The values in the table below are the distance to the site's neighbours, change in volume per atom and substitution energy of 13 point defects in crystals that contain palladium, calculated with PBEsol using the unnamed plane-wave code.

```
crystal    crystal structure                      defect  mean distance to neighbours (Å)  change in volume (%)  substitution energy (eV)
ThPd                    Pnma  Ag-doped, cell of 32 atoms                            3.053                  0.52                       1.4
BaLa2PdO5             P4/mbm  In-doped, cell of 36 atoms                            2.080                  1.91                       1.3
PdSe2                   Pa-3  Ni-doped, cell of 24 atoms                            2.440                 -2.09                       0.0
Mg4Pd3                   R-3  Ag-doped, cell of 28 atoms                            2.975                  0.97                       0.9
LiZrAlPd               F-43m  Hf-doped, cell of 32 atoms                            2.717                 -0.20                       0.1
NiPdSi2               Pmn2_1  Fe-doped, cell of 32 atoms                            2.484                 -1.56                      -0.2
CaPdBN                P4/nmm  Ba-doped, cell of 64 atoms                            2.747                  1.36                       1.1
LaInPd2             P6_3/mmc  Lu-doped, cell of 32 atoms                            2.997                 -1.38                       0.0
Y3Pd4                    R-3  Au-doped, cell of 28 atoms                            2.954                  0.58                       0.2
MgPd2Pt5              I4/mmm  Ag-doped, cell of 32 atoms                            2.785                  0.40                       0.2
PdTe2              CdI2 type  Cl-doped, cell of 54 atoms                            2.663                 -0.31                      -0.1
LiPd2Sn              Heusler  Zn-doped, cell of 32 atoms                            2.663                  0.49                       0.4
MnPd               CsCl type  Li-doped, cell of 32 atoms                            2.636                 -0.14                       0.9
```

In this set of crystals, knowing the distance to the site's neighbours tells you little about the change in volume per atom. No crystal in the table has a distance to the site's neighbours above that of Ag-doped ThPd, which is 3.053 Å, or below that of In-doped BaLa2PdO5, which is 2.080 Å. The defect energies are for neutral defects, with atoms exchanged with the pure elements.